## Computed surface energy and work function for films that contain nickel

For 12 films that contain nickel I computed the surface energy and work function with PBEsol. The calculations were carried out in VASP 6.6.1, and the table summarizes the results.

| crystal | crystal structure | film | surface energy (J/m²) | work function (eV) |
|---|---|---|---|---|
| CoNi2(100) | C2/m | 18.0 Å | 2.487 | 5.21 |
| NiCu3(111) | Cu3Au type | 4.1 Å | 1.825 | 5.01 |
| Ni2Si(010) | Pnma | 3.7 Å | 2.224 | 4.91 |
| Zn2NiCu(110) | Pmmm | 8.4 Å | 1.439 | 4.83 |
| Al4Ni3(001) | C2/m | 12.4 Å | 2.321 | 4.79 |
| Fe3CoNiPd(010) | Cm | 5.4 Å | 2.511 | 4.75 |
| ZrNi4As2(001) | P4_2/mnm | 3.7 Å | 1.739 | 4.63 |
| NiSb(10-10) | NiAs type | 13.6 Å | 1.012 | 4.60 |
| Fe2Ni(010) | Immm | 6.8 Å | 2.675 | 4.55 |
| NiCu2Ag(010) | P2_1/m | 4.0 Å | 1.687 | 4.51 |
| In2NiAgPd(11-20) | P3m1 | 4.4 Å | 1.082 | 4.37 |
| TiNiGe(110) | half-Heusler | 5.9 Å | 2.431 | 4.30 |

The work functions and surface energies in the table do not vary together in any evident manner.